The table lists density of states near the Fermi level and outward shift of the neighbours for 10 point defects in crystals that contain hafnium. All values are calculated with PBEsol in VASP 6.6.1.

```
crystal     crystal structure                                                               defect  DOS within 0.4 eV of the Fermi level (states/eV per atom)  mean outward shift of neighbours (Å)
HfTiW2O8                 Cmm2                            O vacancy (site 3 of 4), cell of 23 atoms                                                      0.392                                -0.139
HfMoPb2S4               P-6m2                                         Hf vacancy, cell of 31 atoms                                                      0.390                                -0.085
HfTiSi2                Pmn2_1                                         Ti vacancy, cell of 31 atoms                                                      0.413                                -0.080
Zr2HfMoB8                Pmmm                    Mo-on-Zr antisite (site 1 of 2), cell of 24 atoms                                                      0.322                                -0.028
HfAl8Co4               I4/mmm                                         Co vacancy, cell of 25 atoms                                                      0.576                                 0.000
HfWO4                  P4/mmm                                   Hf-on-W antisite, cell of 24 atoms                                                      0.497                                 0.034
Ba3Sc2HfO9              P-3m1                           Ba vacancy (site 1 of 2), cell of 29 atoms                                                      0.949                                 0.056
Zr2Hf2C3N                R-3m                           C vacancy (next to 6 Zr), cell of 31 atoms                                                      0.220                                 0.065
HfV2              cubic Laves                                         Hf vacancy, cell of 23 atoms                                                      1.444                                 0.102
HfTiCN                 P4/mmm  Ti vacancy, −1% biaxial strain in the (001) plane, cell of 31 atoms                                                      0.244                                 0.106
```

The Hf vacancy in HfV2 tops the table in density of states near the Fermi level with 1.444 states/eV per atom, and the C vacancy in Zr2Hf2C3N comes last with 0.220 states/eV per atom. In this table, density of states near the Fermi level does not follow outward shift of the neighbours in any clear way.